The values of effective hole mass, minimum direct gap and mean nearest-neighbour distance in this table are calculated, not measured. They come from r2SCAN+rVV10 runs in the unnamed plane-wave code for 9 crystals of space group Cm.

| crystal | hole mass (mₑ) | minimum direct gap (eV) | mean nearest-neighbour distance (Å) |
|---|---|---|---|
| W4S3O5 | 0.6 | 1.480 | 2.11 |
| MgSn3O4 | 1.7 | 1.624 | 2.07 |
| Al3B4N7 | 1.3 | 3.906 | 1.52 |
| W3Te5O | 0.9 | 1.005 | 2.43 |
| V2MoO8 | 2.6 | 1.653 | 1.72 |
| W2Mo2TeSe7 | 1.0 | 1.281 | 2.54 |
| WMoTe4 | 1.4 | 1.136 | 2.72 |
| Ge7SnS8 | 1.1 | 1.287 | 2.43 |
| WMoTeSe3 | 1.0 | 1.211 | 2.56 |

The largest minimum direct gap here is 3.906 eV, for Al3B4N7. The smallest is 1.005 eV, for W3Te5O. Sorting by mean nearest-neighbour distance roughly sorts by minimum direct gap in the opposite direction. The match is not exact. WMoTeSe3 and W3Te5O do not fit the tendency. The mean nearest-neighbour distance is 2.56 Å for WMoTeSe3 and 2.43 Å for W3Te5O. The minimum direct gap is 1.211 eV for WMoTeSe3 and 1.005 eV for W3Te5O, so the minimum direct gap of WMoTeSe3 is larger. The mean minimum direct gap is 1.223 eV for the 5 crystals that contain tungsten. It is 2.118 eV for the remaining ones.